Using VASP 6.6.1 with r2SCAN+D3(BJ), the effective hole masses were calculated for 11 crystals of space group R3m, and the results are collected below. Prior to these calculations, all structures were relaxed using PBE+D3(BJ). Mean atomic mass is included as a quantity fixed by the formula, independent of the calculations.

```
crystal,hole mass (mₑ),mean atomic mass (u)
Cd2PbI6,1.25,132.6
Hg2PbI6,0.90,152.2
ZnSiN2,0.67,30.4
Bi2Sb2Te3S3,0.42,114.0
BiSb3S6,0.30,76.7
GaInSe2,0.20,85.6
In4Se3S,0.18,91.0
BiAsTeSe2,0.15,113.9
BiSbTe2S,0.13,123.6
In2TeSe,0.12,109.1
BiSbTe2Se,0.08,133.0
```

The largest effective hole mass in the table belongs to Cd2PbI6 (1.25 mₑ). The smallest belongs to BiSbTe2Se (0.08 mₑ). For these crystals, mean atomic mass and effective hole mass vary largely independently of one another.